## Calculated maximum shift of a host atom and outward shift of the neighbours of titanium vacancies in crystals that contain oxygen

The following table gathers 14 titanium vacancies in crystals that contain oxygen, together with their maximum shift of a host atom and outward shift of the neighbours as calculated at the PBE level in Quantum ESPRESSO.

```
crystal      crystal structure                                                                 defect  max. shift of a host atom (Å)  mean outward shift of neighbours (Å)
Sr5ZrTi4O15               R-3m                             Ti vacancy (site 2 of 2), cell of 24 atoms                          0.222                                 0.121
ZrTiO4                   I-4m2                                           Ti vacancy, cell of 29 atoms                          0.840                                 0.201
TiO                      P-62m                             Ti vacancy (3-fold site), cell of 35 atoms                          0.086                                 0.024
BaSrTi2O6                 P4mm                             Ti vacancy (6-fold site), cell of 29 atoms                          0.394                                 0.196
TiSiO4                     I-4                                           Ti vacancy, cell of 23 atoms                          0.533                                 0.156
ZrTi2O                    Cmmm                                           Ti vacancy, cell of 31 atoms                          0.080                                 0.056
TiVO4                     Cmmm                                           Ti vacancy, cell of 23 atoms                          0.256                                 0.191
ZrTi2Pb3O9                Cmm2                                           Ti vacancy, cell of 29 atoms                          1.098                                 0.759
KLaTi2O6                  Amm2                             Ti vacancy (site 1 of 2), cell of 29 atoms                          0.386                                 0.146
SrCaTi2O6                I-42m                                           Ti vacancy, cell of 39 atoms                          0.195                                 0.111
Ba2ZrTiO6                Fm-3m                                           Ti vacancy, cell of 39 atoms                          0.132                                 0.132
TiIrO4                    Pmmm                             Ti vacancy (site 1 of 2), cell of 23 atoms                          0.249                                 0.177
BaTiO3                    P4mm  Ti vacancy, −2.4% biaxial strain in the (001) plane, cell of 29 atoms                          0.583                                 0.228
SrTiO3                  I4/mcm                                           Ti vacancy, cell of 29 atoms                          0.177                                 0.074
```

As a rule, though not without exceptions, the crystals whose outward shift of the neighbours is larger are also those whose maximum shift of a host atom is larger. Contrary to this tendency, the Ti vacancy in TiVO4 has a larger outward shift of the neighbours than the Ti vacancy in TiSiO4 (0.191 Å against 0.156 Å), while its maximum shift of a host atom is smaller (0.256 Å against 0.533 Å). Of all the crystals here, the Ti vacancy in ZrTi2Pb3O9 has the largest outward shift of the neighbours (0.759 Å), while the Ti vacancy in TiO has the smallest (0.024 Å).